# Mean nearest-neighbour distance, formation energy and density of crystals of space group F-43m that contain nickel

For 11 crystals of space group F-43m that contain nickel, the mean nearest-neighbour distance, formation energy and density were calculated with PET-OMat-S, using UPET. The results are given in the following table.

<table>
<tr><th>crystal</th><th>mean nearest-neighbour distance (Å)</th><th>formation energy (eV/atom)</th><th>density (g/cm³)</th></tr>
<tr><td>ZrNi5</td><td>2.488</td><td>-0.3267</td><td>8.6</td></tr>
<tr><td>AlFeNiRu</td><td>2.542</td><td>-0.3046</td><td>8.0</td></tr>
<tr><td>LiInCdNi</td><td>2.762</td><td>-0.2189</td><td>7.5</td></tr>
<tr><td>AlCoNiCu</td><td>2.471</td><td>-0.1849</td><td>7.4</td></tr>
<tr><td>TiNiRuW</td><td>2.648</td><td>-0.0916</td><td>11.4</td></tr>
<tr><td>MnInNiAu</td><td>2.753</td><td>-0.0534</td><td>11.0</td></tr>
<tr><td>ZrHfAlNi</td><td>2.833</td><td>0.0192</td><td>8.4</td></tr>
<tr><td>MnAlNiSn</td><td>2.733</td><td>0.1164</td><td>6.9</td></tr>
<tr><td>MnGaNiSn</td><td>2.759</td><td>0.1317</td><td>7.8</td></tr>
<tr><td>In2NiAg</td><td>2.890</td><td>0.1973</td><td>8.9</td></tr>
<tr><td>MnInNiSn</td><td>2.879</td><td>0.3094</td><td>7.8</td></tr>
</table>

A plot of the density against the mean nearest-neighbour distance for these crystals would show no clear trend.